Crystals that contain aluminium and their calculated volume per atom, c-axis Drude plasma energy, c-axis product of resistivity and mean free path and c-axis phonon-limited resistivity at 300 K

Calculated values of the volume per atom, c-axis Drude plasma energy, c-axis product of resistivity and mean free path and c-axis phonon-limited resistivity at 300 K for 7 crystals that contain aluminium are summarized below. The calculations used PBEsol as implemented in the unnamed plane-wave code.

| crystal | structure | volume per atom (Å³) | c-axis Drude plasma energy (eV) | c-axis product of resistivity and mean free path (×10⁻¹⁶ Ω m²) | c-axis phonon-limited resistivity at 300 K (μΩ cm) |
|---|---|---|---|---|---|
| Al3CoNi2 | P-3m1 | 11.591 | 5.741 | 7.613 | 8.8 |
| AlMoC2 | P-6m2 | 11.372 | 6.976 | 7.921 | 9.0 |
| TiNbAl2 | I4/mmm | 16.018 | 5.112 | 8.858 | 24.0 |
| Y3Mg2Al | P-3m1 | 25.022 | 2.907 | 16.952 | 55.1 |
| Al3NiRu2 | P-3m1 | 12.666 | 4.566 | 17.211 | 4.2 |
| TiAl3Ni2 | P4/mmm | 13.053 | 3.780 | 19.050 | 18.4 |
| NaAlGa | P4/nmm | 21.253 | 3.392 | 26.790 | 55.5 |

As a rule, though not without exceptions, the crystals with the higher c-axis Drude plasma energies show the smaller volumes per atom. An example that departs from the trend is TiNbAl2. Its c-axis Drude plasma energy of 5.112 eV lies above the 4.566 eV of Al3NiRu2, yet its volume per atom is larger: 16.018 Å³ against 12.666 Å³. Averaged over the 3 crystals that contain nickel, the volume per atom is 12.437 Å³. For the remaining crystals, the average is 18.416 Å³. The volume per atom ranges from 11.372 Å³ for AlMoC2 to 25.022 Å³ for Y3Mg2Al.